Calculated minimum direct gaps for crystals of four elements

CP2K 2026.2 calculations at the PBE level provide the minimum direct gaps listed here for 18 crystals of four elements. No calculation is involved in the mean atomic mass, which is taken from the formula.

```
crystal     structure  mean atomic mass (u)  minimum direct gap (eV)
V3GeTe5Se        Fmm2                 94.24                      0.4
Zr2SnPbO6      P4/mmm                 60.44                      2.0
NaTa2AgO6          R3                 58.88                      2.1
TaNbAg2O6          Cm                 58.56                      2.0
NaSc2AuO4        C2/m                 46.73                      2.7
ZrHfTiO6         Imm2                 45.95                      1.8
Sr2NiTeO6        C2/m                 45.75                      1.0
NaNbSb2O6        P4mm                 45.54                      1.3
Na2TaNbO6        Pmm2                 41.58                      2.2
HfSi2Ge3N8         Pm                 40.33                      2.3
TiCd2SiO6      P4/mmm                 39.68                      0.3
LiZn3SbO6        R-3c                 38.26                      1.2
BaTiAl2O6      P4/mmm                 33.52                      0.8
MgZnGe2O6          R3                 33.09                      1.8
Ca2TiGeO6      P4/mmm                 29.66                      2.4
YSc2Al3O9        Cmmm                 26.92                      2.0
ScAlMgO4          R3m                 22.89                      4.2
NaLiPdH4        I-4m2                 20.05                      2.1
```

Minimum direct gap ranges from 0.3 eV for TiCd2SiO6 to 4.2 eV for ScAlMgO4. No clear relation between mean atomic mass and minimum direct gap can be seen in this table. Of the crystals in the table, 3 contain scandium. Their mean minimum direct gap is 3.0 eV, while the remaining ones average 1.6 eV.